The following table covers 6 crystals that contain tellurium. It shows their calculated Fermi velocity and density of states near the Fermi level, obtained with PBE in ABINIT 10.8.3. The crystal structures were relaxed beforehand with PBEsol, a different method from the one used for these values. Keep in mind that the mean atomic mass is fixed by the formula. It is not an outcome of the calculations.

```json
[
  {"crystal": "CrFeTe2", "structure": "P-3m1", "mean atomic mass (u)": 90.76, "mean Fermi velocity (×10⁵ m/s)": 1.507, "DOS within 0.2 eV of the Fermi level (states/eV per atom)": 1.889},
  {"crystal": "MnFeTe2", "structure": "P-3m1", "mean atomic mass (u)": 91.50, "mean Fermi velocity (×10⁵ m/s)": 3.430, "DOS within 0.2 eV of the Fermi level (states/eV per atom)": 0.554},
  {"crystal": "ZnCrTe2", "structure": "R-3m", "mean atomic mass (u)": 93.14, "mean Fermi velocity (×10⁵ m/s)": 4.385, "DOS within 0.2 eV of the Fermi level (states/eV per atom)": 0.438},
  {"crystal": "ZnFeTe2", "structure": "P-3m1", "mean atomic mass (u)": 94.11, "mean Fermi velocity (×10⁵ m/s)": 4.466, "DOS within 0.2 eV of the Fermi level (states/eV per atom)": 0.325},
  {"crystal": "ZnCoTe2", "structure": "R-3m", "mean atomic mass (u)": 94.88, "mean Fermi velocity (×10⁵ m/s)": 4.296, "DOS within 0.2 eV of the Fermi level (states/eV per atom)": 0.652},
  {"crystal": "AuSbTe2", "structure": "R3m", "mean atomic mass (u)": 143.48, "mean Fermi velocity (×10⁵ m/s)": 8.679, "DOS within 0.2 eV of the Fermi level (states/eV per atom)": 0.568}
]
```

For the Fermi velocity, the two ends of the range are AuSbTe2 and CrFeTe2. AuSbTe2 sits at the top with 8.679 ×10⁵ m/s, and CrFeTe2 sits at the bottom with 1.507 ×10⁵ m/s. Most crystals with a higher Fermi velocity also have a higher mean atomic mass. This is a tendency, not a strict rule. ZnCrTe2 and ZnCoTe2 go against this tendency. ZnCrTe2 has the higher Fermi velocity of the two (4.385 ×10⁵ m/s and 4.296 ×10⁵ m/s), but its mean atomic mass of 93.14 u is lower than that of ZnCoTe2, which is 94.88 u.